This table covers 17 crystals that contain carbon. The columns give formation energy, density of states near the Fermi level, mean nearest-neighbour distance and density, calculated with rev-vdW-DF2 using VASP.

```
crystal            formation energy (eV/atom)  DOS within 0.2 eV of the Fermi level (states/eV per atom)  mean nearest-neighbour distance (Å)  density (g/cm³)
WC (R3m)                               -0.001                                                      0.423                                 2.19             15.5
Zr2GaC (P6_3/mmc)                      -0.811                                                      0.372                                 2.47              6.5
CO (zinc blende)                        2.128                                                      0.287                                 1.88              2.3
GeC (rock salt)                         1.187                                                      0.439                                 2.19              6.7
Hf2GaC (P6_3/mmc)                      -0.827                                                      0.299                                 2.43             11.3
BeIn2SiC2 (P-6m2)                       0.437                                                      0.220                                 2.13              4.9
GeSn3C2 (Imm2)                          0.661                                                      0.090                                 2.28              6.3
Ge2SnPb2C (P3m1)                        0.719                                                      0.406                                 2.54              7.5
Al2TlSbC (P4mm)                         0.286                                                      0.421                                 2.30              5.8
NbSi4Ge4C (R3m)                         0.345                                                      0.394                                 2.27              4.3
GePb4C3 (R3m)                           1.251                                                      0.224                                 2.37              8.8
V2GeSnC2 (P3m1)                         0.292                                                      0.780                                 2.10              5.6
HfSnPbC (R3m)                           0.209                                                      0.276                                 2.35              9.2
Si2GeC2 (Imm2)                          0.576                                                      0.176                                 1.93              3.7
GeSn3C4 (Pmm2)                          0.728                                                      0.286                                 2.02              6.3
SiGeC (P-3m1)                           0.127                                                      0.187                                 1.93              4.2
TiSi2SnC2 (P3m1)                        0.095                                                      0.441                                 2.08              4.8
```

In these data, the density of states near the Fermi level does not follow the formation energy in any clear way. For the density of states near the Fermi level, GeSn3C2 marks the low end of the table and V2GeSnC2 the high end.